Lattice parameter a, density of states near the Fermi level and net spin moment per atom for a set of crystals with the cubic Laves structure

The table below lists the lattice parameter a, density of states near the Fermi level and net spin moment per atom of 12 crystals with the cubic Laves structure, all calculated with PBE in VASP.

| crystal | a (Å) | DOS within 0.2 eV of the Fermi level (states/eV per atom) | net moment per atom (μB) |
|---|---|---|---|
| LuMn2 | 7.115 | 1.379 | 0.2 |
| Co2Mo | 6.619 | 1.579 | 0.6 |
| TaCo2 | 6.720 | 1.422 | 0.2 |
| HfFe2 | 6.981 | 0.700 | 1.1 |
| DyAl2 | 7.895 | 2.127 | 1.6 |
| ScCo2 | 6.890 | 1.130 | 0.6 |
| ScFe2 | 6.953 | 0.759 | 0.9 |
| LuFe2 | 7.145 | 0.921 | 1.0 |
| ZrMn2 | 7.017 | 1.080 | 0.5 |
| LuCo2 | 7.074 | 1.142 | 0.6 |
| FeNi2 | 6.550 | 1.308 | 1.4 |
| ZrFe2 | 7.026 | 0.763 | 1.0 |

The mean net spin moment per atom is 1.1 μB for the 5 crystals that contain iron and 0.6 μB for all other crystals in the table. If the crystals are sorted by density of states near the Fermi level, their net spin moment per atom shows no clear pattern.